Films that contain silicon: calculated band gap, ionisation energy and electron affinity

The table below lists the calculated band gap, ionisation energy and electron affinity of 6 films that contain silicon. All values were obtained with PBE in Quantum ESPRESSO 7.5. The crystal structures used here had been relaxed beforehand with a different method, r2SCAN.

| crystal | crystal structure | film | band gap (eV) | ionisation energy (eV) | electron affinity (eV) |
|---|---|---|---|---|---|
| Cs2SiF6(110) | Fm-3m | 12.5 Å | 6.40 | 7.71 | 1.3 |
| SiO2(100) | P4_12_12 | 10.1 Å | 2.52 | 6.74 | 4.2 |
| ZrSiGe2O8(100) | Cmmm | 9.3 Å | 1.10 | 6.83 | 5.7 |
| ZnSiN2(11-20) | P3m1 | 9.1 Å | 1.10 | 5.04 | 3.9 |
| Si3Ge(110) | Cmcm | 12.7 Å, H-capped | 0.90 | 4.65 | 3.7 |
| SiGe(0001) | P-6m2 | 12.9 Å, H-capped | 0.72 | 4.34 | 3.6 |

The electron affinity ranges from 1.3 eV for Cs2SiF6(110) up to 5.7 eV for ZrSiGe2O8(100). Sorting the crystals by ionisation energy brings no visible order to their electron affinity. Of the entries, 3 crystals contain germanium, and their mean electron affinity is 4.3 eV, whereas the remaining crystals average 3.1 eV.